### Gap between filled and empty levels and substitution energy of point defects in crystals that contain aluminium

These are calculated values, not measured ones: gap between filled and empty levels and substitution energy for 9 point defects in crystals that contain aluminium, computed with rev-vdW-DF2 using VASP 6.6.1.

```
crystal     crystal structure                      defect  gap between filled and empty levels (eV)  substitution energy (eV)
ScAlSe3                  P3m1  Pb-doped, cell of 35 atoms                                      0.00                     2.048
AlGe2SbTe5               P3m1   P-doped, cell of 36 atoms                                      0.00                     0.695
Al8Se7S                    Pm  Sb-doped, cell of 32 atoms                                      0.00                     2.660
AlBN2                      Cm   S-doped, cell of 36 atoms                                      0.00                     3.136
CrAlCl2O2                Pmm2  Co-doped, cell of 24 atoms                                      0.16                     2.381
AlB3N4                     Pm  Hg-doped, cell of 32 atoms                                      0.22                     6.486
AlClO                    Pmmn   F-doped, cell of 24 atoms                                      0.72                     3.341
Mg2Al2Se5               P-3m1  In-doped, cell of 36 atoms                                      0.94                     0.957
AlSe                    P-6m2   S-doped, cell of 32 atoms                                      1.18                    -0.502
```

There is no clear trend between the gap between filled and empty levels and the substitution energy here.